The minimum direct gap, effective electron mass and formation energy of 15 crystals of space group R-3 are given below. Each value is a calculated result. The calculations used PBEsol in VASP.

```
crystal    minimum direct gap (eV)  electron mass (mₑ)  formation energy (eV/atom)
TiZnI6                       0.515                 1.1                       −0.79
HfCu2WO6                     0.577                 0.6                       −2.01
MnGeO3                       1.148                 0.3                       −1.63
AlCoO3                       1.178                 1.7                       −2.08
LaCu3S3                      1.380                 0.7                       −0.93
Li6InAuS4                    1.409                 0.6                       −0.86
AgPS2                        1.652                 1.7                       −0.15
Cd2SiGeO6                    1.826                 0.2                       −1.73
YScB2S6                      1.951                 0.9                       −1.14
In6WO12                      2.088                 0.2                       −1.78
LaTaSn2O6                    2.467                 0.5                       −2.38
Li8PbO6                      2.680                 0.7                       −1.77
Li2TaAsO6                    3.239                 0.7                       −2.19
Lu2ScAlO6                    4.183                 0.5                       −3.44
La2MgGeO6                    4.556                 2.2                       −2.98
```

In this table, the formation energy and the effective electron mass show no clear relation. Not all of these crystals are known to be makeable. Calculations like these cannot decide that. Some exist only on paper.